Density of states near the Fermi level and mean nearest-neighbour distance of crystals of space group Pm-3m

Calculations with PBE, performed in SIESTA, provide the density of states near the Fermi level and mean nearest-neighbour distance of the 13 crystals of space group Pm-3m tabulated below.

| crystal | DOS within 0.2 eV of the Fermi level (states/eV per atom) | mean nearest-neighbour distance (Å) |
|---|---|---|
| YSc3N | 1.705 | 2.51 |
| LaPd3B | 0.883 | 2.39 |
| In4CN3 | 0.376 | 2.39 |
| Ta4C | 0.819 | 2.34 |
| Zr4CN3 | 0.298 | 2.32 |
| Ti3InC | 0.701 | 2.30 |
| Hf4CN3 | 0.271 | 2.29 |
| ScRu3C | 0.684 | 2.21 |
| Cu3HgC | 0.283 | 2.17 |
| Cu3IrN | 0.801 | 2.10 |
| MgNi3C | 0.904 | 2.07 |
| ZnNi3C | 0.858 | 2.04 |
| Ni4N | 1.606 | 2.02 |

Of all crystals listed, YSc3N shows the largest mean nearest-neighbour distance (2.51 Å). At the other end of the range stands Ni4N, with 2.02 Å. For the crystals considered here, the mean nearest-neighbour distance and the density of states near the Fermi level vary largely independently of each other.